Fermi velocities of crystals that contain chlorine

Tabulated are calculated Fermi velocities (r2SCAN, VASP 6.6.1) for 11 crystals that contain chlorine. The underlying crystal structures were obtained by relaxation with PBEsol. The column of mean atomic mass follows directly from each formula.

\begin{tabular}{lrrr}
\hline
crystal & structure & mean Fermi velocity (×10⁵ m/s) & mean atomic mass (u) \\
\hline
Pb2NCl & P-4m2 & 3.658 & 115.96 \\
Cd2SbCl & P3m1 & 5.983 & 95.51 \\
La2CCl & R-3m & 5.191 & 81.32 \\
Sn2NCl & P-4m2 & 4.188 & 71.72 \\
NiAgAsCl & R3m & 2.798 & 69.23 \\
NiAgPCl & R3m & 2.283 & 58.25 \\
YZrHCl & R3m & 1.613 & 54.15 \\
Mn2PCl & R-3m & 3.230 & 44.08 \\
Mn2PCl & P3m1 & 2.890 & 44.08 \\
Co2NCl & P3m1 & 2.547 & 41.83 \\
Ni2NCl & P-4m2 & 1.364 & 41.71 \\
\hline
\end{tabular}

Mean atomic mass and Fermi velocity tend to increase together across the table. An exception is NiAgPCl: its mean atomic mass is higher than that of Mn2PCl (R-3m) (58.25 u against 44.08 u), yet its Fermi velocity is lower (2.283 ×10⁵ m/s against 3.230 ×10⁵ m/s). The trend also fails for Pb2NCl versus La2CCl, where the higher mean atomic mass of Pb2NCl (115.96 u vs. 81.32 u) is accompanied by a lower Fermi velocity (3.658 ×10⁵ m/s vs. 5.191 ×10⁵ m/s).